For 6 films that contain aluminium, the table gives the minimum direct gap and electron affinity, as calculated with TPSS in VASP. The geometries used here come from a relaxation with PBEsol.

```
crystal            crystal structure    film  minimum direct gap (eV)  electron affinity (eV)
AlGa2In2P5(010)                 Imm2   6.0 Å                     0.74                    4.92
AlSb(110)                zinc blende  10.9 Å                     1.19                    4.36
AlGaIn3As5(11-20)                R3m   8.4 Å                     1.24                    3.87
Al2GaAs3(100)                  I-4m2   8.0 Å                     1.64                    4.15
AlCoO3(0001)                     R-3  17.1 Å                     1.06                    5.16
AlGaO3(11-20)                    R3m  10.8 Å                     2.55                    4.32
```

In most cases, the crystal with the larger minimum direct gap has the smaller electron affinity. Counterexample: AlGaO3(11-20) and AlGaIn3As5(11-20). Minimum direct gap: 2.55 eV and 1.24 eV. Electron affinity: 4.32 eV and 3.87 eV. So AlGaO3(11-20) has the larger minimum direct gap and yet the larger electron affinity. Of all entries, AlGaO3(11-20) has the largest minimum direct gap and AlGa2In2P5(010) the smallest: 2.55 eV and 0.74 eV.